The table below lists the change in volume per atom, distance to the site's neighbours and density of states near the Fermi level of 8 fluorine-doped crystals, all calculated with r2SCAN in the unnamed plane-wave code.

| crystal | crystal structure | defect | change in volume (%) | mean distance to neighbours (Å) | DOS within 0.4 eV of the Fermi level (states/eV per atom) |
|---|---|---|---|---|---|
| TiC | rock salt | F-doped, cell of 54 atoms | 0.50 | 2.30 | 0.184 |
| HfC | rock salt | F-doped, cell of 32 atoms | 0.53 | 2.45 | 0.180 |
| Ba2Nb5O9 | P4/mmm | F-doped, cell of 32 atoms | 0.62 | 2.23 | 0.232 |
| SrRuO3 | Imma | F-doped, cell of 30 atoms | 0.96 | 2.12 | 0.303 |
| Zr4Hf3N7 | C2/m | F-doped, cell of 28 atoms | 1.05 | 2.45 | 0.310 |
| TiIrO4 | Cmmm | F-doped, cell of 24 atoms | 1.07 | 2.09 | 0.306 |
| Nb2Cr2CN | P4mm | F-doped, cell of 24 atoms | 1.32 | 2.29 | 0.451 |
| Hf2Ta3NbC6 | Pm | F-doped, cell of 24 atoms | 1.34 | 2.44 | 0.271 |

The density of states near the Fermi level ranges from 0.180 states/eV per atom for F-doped HfC up to 0.451 states/eV per atom for F-doped Nb2Cr2CN. Crystals with a higher density of states near the Fermi level tend to have a larger change in volume per atom as well. One exception is F-doped Zr4Hf3N7. Its density of states near the Fermi level of 0.310 states/eV per atom is higher than the 0.271 states/eV per atom of F-doped Hf2Ta3NbC6, but its change in volume per atom, at 1.05 %, is smaller than that of F-doped Hf2Ta3NbC6, at 1.34 %.